### Computed density, mean nearest-neighbour distance and band gap of crystals that contain fluorine

For 7 crystals that contain fluorine we calculated the density, mean nearest-neighbour distance and band gap with PBE+U in SIESTA 5.4.2, and the results are gathered in the table below. Unlike the other columns, the mean atomic mass comes straight from the formula rather than from the calculations.

| crystal | density (g/cm³) | mean atomic mass (u) | mean nearest-neighbour distance (Å) | band gap (eV) |
|---|---|---|---|---|
| K2LiFeF6 (P-3m1) | 2.826 | 25.5 | 2.163 | 3.511 |
| KZnF3 (cubic perovskite) | 3.865 | 32.3 | 2.225 | 4.119 |
| NbCrF6 (I4/mmm) | 2.991 | 32.4 | 1.990 | 0.222 |
| KNaPdF4 (Fmm2) | 3.461 | 34.9 | 2.202 | 0.000 |
| ZrNF (half-Heusler) | 5.806 | 41.4 | 2.260 | 3.110 |
| CsMnF3 (cubic perovskite) | 4.873 | 49.0 | 2.366 | 3.576 |
| Cs2NaBiF6 (Fm-3m) | 5.134 | 61.2 | 2.494 | 5.021 |

The largest band gap in the table belongs to Cs2NaBiF6 (5.021 eV), and the smallest to KNaPdF4 (0.000 eV). There is a general tendency for the mean nearest-neighbour distance to be larger in crystals whose band gap is larger, with some exceptions. K2LiFeF6 and KNaPdF4 break the pattern: K2LiFeF6 has the larger band gap of the two (3.511 eV versus 0.000 eV), and still its mean nearest-neighbour distance (2.163 Å) is smaller than that of KNaPdF4 (2.202 Å). These results say nothing about whether every crystal listed here can be synthesised, and some are known only from calculations.